The table holds calculated minimum direct gaps. It covers 9 crystals that contain oxygen. The calculations used HSE06@PBE in GPAW 26.7.0. The geometries come from an earlier relaxation with rVV10. The mean atomic mass is not a calculated result. It follows from the formula.

```
crystal     structure  mean atomic mass (u)  minimum direct gap (eV)
AuHO2          Pmn2_1                  57.5                     3.21
SnPb3O4          I4mm                 100.5                     2.65
GePb3O4            Cm                  94.8                     2.55
CaSnO2           P4mm                  47.7                     2.41
ZnSn3O4          P4mm                  60.7                     2.30
Ge3Sn5O8           Cm                  58.7                     2.22
PdPtTe4O10        P-1                  60.7                     1.95
Pb4TeSeSO          Pm                 135.4                     1.37
In2Ge2O5        P-3m1                  50.5                     1.31
```

Sorting by mean atomic mass gives no clear order in the minimum direct gap. The minimum direct gap is largest for AuHO2, 3.21 eV, and smallest for In2Ge2O5, 1.31 eV.